For each of 10 films with (010) faces the table gives mean nearest-neighbour distance, work function and density of states near the Fermi level from r2SCAN calculations run in the unnamed code.

```
crystal          crystal structure                     film  mean nearest-neighbour distance (Å)  work function (eV)  DOS within 0.2 eV of the Fermi level (states/eV per atom)
TaNb(010)                     Cmmm                    4.6 Å                                2.705                 4.6                                                        1.4
TiMo(010)                     Cmmm                    7.0 Å                                2.663                 4.8                                                        1.1
Ni3Te2(010)                 P2_1/m                   11.5 Å                                2.450                 4.7                                                        0.8
ZrTiSi2(010)                Pmc2_1                   10.3 Å                                2.515                 3.8                                                        0.7
Nb2AsP(010)                   Imm2                    6.9 Å                                2.505                 4.7                                                        0.5
Ti2Si2GeC(010)                   –    9 Å, C at the surface                                2.034                 3.5                                                        0.5
CoNi2PtSi4(010)                  –  12 Å, Pt at the surface                                2.283                 4.6                                                        0.4
AuPdSn8(010)                  C222                   11.5 Å                                2.780                 4.1                                                        0.4
PdSe2(010)                    Pa-3                    9.5 Å                                2.450                 5.0                                                        0.4
Hf2TiC3(010)                  Cmmm                   20.3 Å                                2.227                 4.3                                                        0.1
```

Of all entries, PdSe2(010) reaches the largest work function, 5.0 eV, while Ti2Si2GeC(010) has the smallest work function, 3.5 eV. A plot of work function against density of states near the Fermi level for these crystals would show scatter rather than a trend.